**Crystals with the wurtzite structure: computed transverse speed of sound and lattice parameter c**

Listed here are the transverse speed of sound and lattice parameter c of 12 crystals with the wurtzite structure. All values were obtained from MACE-MPA-0+D3(BJ) calculations run in MACE.

| crystal | transverse speed of sound (km/s) | c (Å) |
|---|---|---|
| AgH | 1.799 | 5.1579 |
| ZnO | 2.648 | 5.2822 |
| GaAs | 2.574 | 6.5986 |
| MgSe | 2.230 | 6.8032 |
| InP | 2.445 | 6.8539 |
| GaSb | 2.204 | 7.0570 |
| AlSb | 2.393 | 7.0848 |
| CdSe | 1.453 | 7.0929 |
| InAs | 2.005 | 7.1085 |
| InSb | 1.766 | 7.5190 |
| CdTe | 1.345 | 7.5885 |
| AgI | 0.859 | 7.5981 |

A higher transverse speed of sound mostly goes together with a smaller lattice parameter c in this table. Exceptions exist, such as InP compared with AgH. The transverse speed of sound of InP (2.445 km/s) is higher than that of AgH (1.799 km/s), but its lattice parameter c (6.8539 Å) is larger than 5.1579 Å.